Computed defect formation energy and gap between filled and empty levels for point defects in crystals that contain germanium

For 8 point defects in crystals that contain germanium, the following table gives the defect formation energy and gap between filled and empty levels as calculated with rev-vdW-DF2 in CP2K 2026.2.

```
crystal,crystal structure,defect,defect formation energy (eV),gap between filled and empty levels (eV)
ScGe2SbTe5,P3m1,"Ge vacancy (site 2 of 2), cell of 35 atoms",0.5,0.00
GeO2,I-42d,"O vacancy, cell of 23 atoms",0.4,3.45
GeSb2Se4,R3m,"Ge vacancy, cell of 27 atoms",1.7,0.00
Ge2BiSb3Te8,Pm,"Sb-on-Ge antisite (site 1 of 2), cell of 28 atoms",0.5,0.00
Ge2Sb2Se5,–,"Sb-on-Ge antisite, sheet, cell of 36 atoms",0.7,0.00
Ge2PbTe2Se,P3m1,"Te vacancy (6-fold site), cell of 23 atoms",2.3,0.40
Ge2TeS,R3m,"Te-on-Ge antisite (6-fold site), cell of 28 atoms",1.7,0.00
Ge,R-3m,"Ge vacancy, +1.6% biaxial strain in the (111) plane, cell of 31 atoms",2.4,0.00
```

For these crystals, the defect formation energy and the gap between filled and empty levels appear to vary independently of each other. The mean defect formation energy is 0.8 eV among the 4 crystals that contain antimony, compared with 1.7 eV among the rest. The defect formation energy ranges from 0.4 eV for the O vacancy in GeO2 up to 2.4 eV for the Ge vacancy in Ge.

All defects here are neutral. Their energies refer to atoms exchanged with the pure elements.